For 8 crystals of space group P2 that contain oxygen, the table gives the band gaps. These values come from calculations with WC, carried out in Quantum ESPRESSO. For the structures themselves we relied on a previous relaxation with PBEsol. Unlike the other columns, the mean atomic mass needs no calculation beyond the chemical formula.

```
crystal    band gap (eV)  mean atomic mass (u)
SnSiO4              2.17                  35.1
MgZnTe2O8           1.27                  39.4
HfTi2SnO8           3.15                  43.4
Hf2TiVO8            0.00                  48.6
HfSiO4              4.76                  45.1
Hf2TiTaO8           0.00                  59.5
MgZnMo2O8           2.40                  34.1
MgZnW2O8            3.12                  48.8
```

In this set, the band gap does not follow the mean atomic mass in any recognisable way. Averaged over the 3 crystals that contain titanium, the band gap comes to 1.05 eV. For the remaining crystals the mean is 2.74 eV. With mean atomic masses of 48.6 u and 48.8 u, Hf2TiVO8 and MgZnW2O8 are nearly level, whereas their band gaps of 0.00 eV and 3.12 eV are not.

Band gaps calculated with WC are usually smaller than measured ones.